## Crystals that contain manganese, computed Fermi velocity, maximum atomic spin moment and density of states near the Fermi level

Listed here are 8 crystals that contain manganese together with their Fermi velocity, maximum atomic spin moment and density of states near the Fermi level, each calculated with AM05 in VASP. Prior to these calculations, all structures had been relaxed using PBE.

```
crystal  structure  mean Fermi velocity (×10⁵ m/s)  max. spin moment of an atom (μB)  DOS within 0.2 eV of the Fermi level (states/eV per atom)
MnFeNi2       C2/m                            2.13                             2.152                                                       1.56
MnPd          R-3m                            4.82                             3.773                                                       0.73
MnInNi2    Heusler                            4.64                             3.550                                                       0.69
MnCrAs2      P-3m1                            3.40                             2.780                                                       0.68
Mn2ZnPd     P4/mmm                            4.14                             3.599                                                       0.65
MnCrP2       P-3m1                            2.77                             1.525                                                       0.63
MnCrSb2      P-3m1                            4.19                             3.028                                                       0.62
MnGaNi2     I4/mmm                            4.18                             3.286                                                       0.52
```

The maximum atomic spin moment ranges from 1.525 μB for MnCrP2 to 3.773 μB for MnPd. In most cases, a crystal with a larger maximum atomic spin moment also has a higher Fermi velocity. Comparing Mn2ZnPd with MnCrSb2 gives a counterexample. The maximum atomic spin moment is larger for Mn2ZnPd (3.599 μB against 3.028 μB), while the Fermi velocity is lower (4.14 ×10⁵ m/s against 4.19 ×10⁵ m/s). For MnCrP2 1.525 μB, MnCrAs2 2.780 μB, MnCrSb2 3.028 μB, which differ only by one element taken down its group, the maximum atomic spin moment rises from each member to the next.